The table lists 8 films with (001) faces that contain fluorine. For each, it gives the electron affinity, band gap and ionisation energy. All values were calculated with HSE06@PBE in GPAW 26.7.0. These calculations used fixed structures. They had been relaxed earlier with PBEsol.

| crystal | crystal structure | film | electron affinity (eV) | band gap (eV) | ionisation energy (eV) |
|---|---|---|---|---|---|
| KF(001) | rock salt | 21.2 Å | 0.650 | 7.18 | 7.829 |
| Na2Li3F5(001) | – | 10 Å, Na at the surface | 0.678 | 7.51 | 8.187 |
| RbF(001) | rock salt | 8.4 Å | 0.684 | 6.79 | 7.477 |
| LiF(001) | – | 10 Å, Li at the surface | 0.709 | 8.73 | 9.443 |
| RbLiF2(001) | C2/c | 3.9 Å | 0.864 | 6.98 | 7.845 |
| ZrNF(001) | P2_1/c | 5.3 Å | 1.259 | 2.32 | 3.581 |
| ZnF2(001) | – | 8 Å, Zn at the surface | 3.558 | 5.99 | 9.544 |
| Zn3Hg2F10(001) | – | 8 Å, Hg at the surface | 4.038 | 4.66 | 8.700 |

Compare the electron affinity with the band gap. Crystals with a larger electron affinity mostly have a smaller band gap. This is a tendency, not a rule. Not every pair fits. LiF(001) has the larger electron affinity, 0.709 eV compared with 0.650 eV for KF(001). Its band gap, 8.73 eV, is larger than the 7.18 eV of KF(001). LiF(001) has the largest band gap in the table, at 8.73 eV. ZrNF(001) has the smallest, at 2.32 eV. Group the crystals by whether they contain lithium. The 3 that do average 7.74 eV in band gap. The others average 5.39 eV.